What follows is a table of 18 oxygen interstitials, each given with its maximum shift of a host atom and gap between filled and empty levels. None of these figures was measured: they come from calculations with PBEsol, carried out in VASP 6.6.1.

| crystal | crystal structure | defect | max. shift of a host atom (Å) | gap between filled and empty levels (eV) |
|---|---|---|---|---|
| WO3 | ReO3 type | O interstitial, cell of 33 atoms | 0.01 | 0.0 |
| HfTi2VO8 | P2/m | O interstitial, cell of 25 atoms | 0.81 | 0.0 |
| ZnCdO2 | R3m | O interstitial, cell of 29 atoms | 0.87 | 0.0 |
| Mg2Zn3CdTe6 | P3m1 | O interstitial, cell of 37 atoms | 0.72 | 0.0 |
| YSc2AlN4 | R3m | O interstitial, cell of 33 atoms | 0.35 | 0.1 |
| Li2IrReO6 | R3 | O interstitial, cell of 41 atoms | 0.68 | 0.1 |
| Pb2TeSe | R-3m | O interstitial, cell of 29 atoms | 0.66 | 0.3 |
| Mg4Ta2Se9 | P-3c1 | O interstitial, cell of 31 atoms | 1.65 | 0.6 |
| CdSe2 | Pa-3 | O interstitial, cell of 25 atoms | 0.98 | 0.6 |
| CdPbSeS | R3m | O interstitial, cell of 29 atoms | 0.55 | 0.7 |
| AlGa4InN6 | Cm | O interstitial, cell of 37 atoms | 0.69 | 1.2 |
| CrBO3 | R-3c | O interstitial, cell of 41 atoms | 0.74 | 1.3 |
| BaSr2Ti3O9 | P4/mmm | O interstitial, cell of 31 atoms | 0.50 | 1.5 |
| AlGa2P3 | I-4m2 | O interstitial, cell of 31 atoms | 0.44 | 1.5 |
| GaN | wurtzite | O interstitial, cell of 37 atoms | 0.53 | 1.7 |
| ZnAl2S4 | spinel | O interstitial, cell of 29 atoms | 0.71 | 1.7 |
| ZnS | wurtzite | O interstitial, cell of 37 atoms | 0.45 | 2.1 |
| LiNbO3 | R3c | O interstitial, cell of 41 atoms | 0.77 | 2.7 |

- Knowing the maximum shift of a host atom of one of these crystals says little about its gap between filled and empty levels.
- Among these crystals, the O interstitial in Mg4Ta2Se9 has the largest maximum shift of a host atom, at 1.65 Å, and the O interstitial in WO3 the smallest, at 0.01 Å.
- A mean maximum shift of a host atom of 0.96 Å is found for the 4 entries that contain selenium, compared with 0.59 Å for the rest.
- Although their maximum shifts of a host atom are almost equal (0.68 Å for the O interstitial in Li2IrReO6, 0.69 Å for the O interstitial in AlGa4InN6), the two differ markedly in gap between filled and empty levels, at 0.1 eV and 1.2 eV.